**Calculated density and mean nearest-neighbour distance of crystals of four elements**

For this numerical experiment the density and mean nearest-neighbour distance of 12 crystals of four elements were calculated with LDA, using Quantum ESPRESSO, and the results are collected in the following table. Unlike the other columns, the mean atomic mass was not calculated but derived from the formula of each crystal.

```
crystal             density (g/cm³)  mean nearest-neighbour distance (Å)  mean atomic mass (u)
ZrAl2PbO6 (P4/mmm)             7.53                               1.9695                 44.84
CsSc3Au2Te6 (C2/m)             6.89                               2.8588                118.94
ZrHfCN (Cm)                   10.39                               2.2612                 73.93
La2HfFeS6 (Fm-3m)              6.09                               2.4099                 70.45
NiPtRuSi6 (P3m1)               6.74                               2.3632                 58.15
BaCuTeF (P4/nmm)               6.75                               2.6137                 86.87
Sc2AlBiO6 (R3)                 6.31                               1.9798                 42.19
Mn3PtIrMo3 (Pm)               13.37                               2.5219                105.00
Ta2CrRuN2 (P4mm)              13.58                               2.0563                 90.50
Ta2NbCN2 (Amm2)               12.18                               2.0780                 82.47
Hf3Ti2SiC6 (P31m)              7.94                               2.0307                 60.95
Zn2AsHO5 (P-1)                 4.81                               1.6096                 31.85
```

- Of all the crystals listed, CsSc3Au2Te6 shows the largest mean nearest-neighbour distance (2.8588 Å) and Zn2AsHO5 the smallest (1.6096 Å).
- Crystals with a higher mean atomic mass tend to have a larger mean nearest-neighbour distance as well, although the trend is not strict.
- An exception to the trend appears when Ta2CrRuN2 is compared with La2HfFeS6. The mean atomic mass of Ta2CrRuN2, 90.50 u, is higher than that of La2HfFeS6, 70.45 u, and still its mean nearest-neighbour distance is smaller, 2.0563 Å against 2.4099 Å.

Calculations of this kind do not show whether all of these crystals can actually be made, and some of them exist only on paper.